# Calculated lattice parameter c, mean nearest-neighbour distance, band gap and density for crystals of space group Pbcn that contain oxygen

The lattice parameter c, mean nearest-neighbour distance, band gap and density of 8 crystals of space group Pbcn that contain oxygen, calculated at the PBEsol level with VASP 6.6.1, are listed in the table.

| crystal | c (Å) | mean nearest-neighbour distance (Å) | band gap (eV) | density (g/cm³) |
|---|---|---|---|---|
| WO2 | 4.71 | 1.99 | 0.00 | 11.0 |
| PbO2 | 5.48 | 2.14 | 0.00 | 9.6 |
| TaAlO4 | 4.77 | 1.89 | 3.31 | 7.5 |
| Ga2O3 | 5.12 | 1.94 | 2.41 | 6.6 |
| La2O3 | 6.18 | 2.37 | 3.90 | 6.4 |
| NbO2 | 5.10 | 1.96 | 0.00 | 6.0 |
| VO2 | 4.80 | 1.85 | 0.00 | 4.8 |
| Sc2O3 | 5.46 | 2.06 | 3.57 | 4.1 |

With 6.18 Å, the lattice parameter c of La2O3 is the largest in the set. The smallest lattice parameter c, 4.71 Å, is calculated for WO2. A larger mean nearest-neighbour distance is generally accompanied by a larger lattice parameter c, although the trend is not strict. An exception is provided by WO2 and Ga2O3: WO2 has the larger mean nearest-neighbour distance (1.99 Å against 1.94 Å), yet its lattice parameter c is smaller (4.71 Å against 5.12 Å).